The table lists the distance to the site's neighbours and change in volume per atom of 15 point defects in crystals that contain titanium. I calculated all values with LDA in VASP.

| crystal | crystal structure | defect | mean distance to neighbours (Å) | change in volume (%) |
|---|---|---|---|---|
| KLaTi2O6 | P4/mmm | 4.17% N | 1.903 | 0.55 |
| BaTiO3 | cubic perovskite | 14.3% V | 1.920 | −0.80 |
| Mg2TiO4 | P4_122 | F-doped, cell of 28 atoms | 2.112 | 0.61 |
| TiNbCN | P3m1 | W-doped, cell of 36 atoms | 2.126 | 0.15 |
| Hf3TiSi2C6 | P31m | Al-doped, cell of 36 atoms | 2.147 | −0.42 |
| TiMo3N4 | P-3m1 | 6.25% S | 2.268 | 2.77 |
| TiNbCo4 | F-43m | Ni-doped, cell of 24 atoms | 2.321 | 0.17 |
| TiCrP | P-62m | 16.7% As | 2.341 | 1.87 |
| TiAlRu2 | Heusler | Ga-doped, cell of 32 atoms | 2.597 | 0.01 |
| TiNiSi2 | P4/mmm | 12.5% Pd | 2.664 | 1.54 |
| TiVSi2 | Pmmm | 12.5% W | 2.702 | 0.96 |
| TiPdPt2Si4 | Pm | 6.25% Sb | 2.705 | 2.12 |
| TiSi | Cmmm | 12.5% Zr | 2.781 | 3.18 |
| TiNbSi4 | F222 | 25% Zn | 2.840 | 2.64 |
| ZrTiW2Si4 | Pmm2 | Sb-doped, cell of 32 atoms | 2.900 | 1.93 |

Where the change in volume per atom is larger, the distance to the site's neighbours is mostly larger too. Against this trend, TiMo3N4 with 6.25% S has a distance to the site's neighbours of 2.268 Å, which is smaller than the 2.702 Å of TiVSi2 with 12.5% W, although its change in volume per atom of 2.77 % is larger than the 0.96 % of TiVSi2 with 12.5% W. Averaged over the 3 crystals that contain oxygen, the change in volume per atom is 0.12 %. For the rest it is 1.41 %.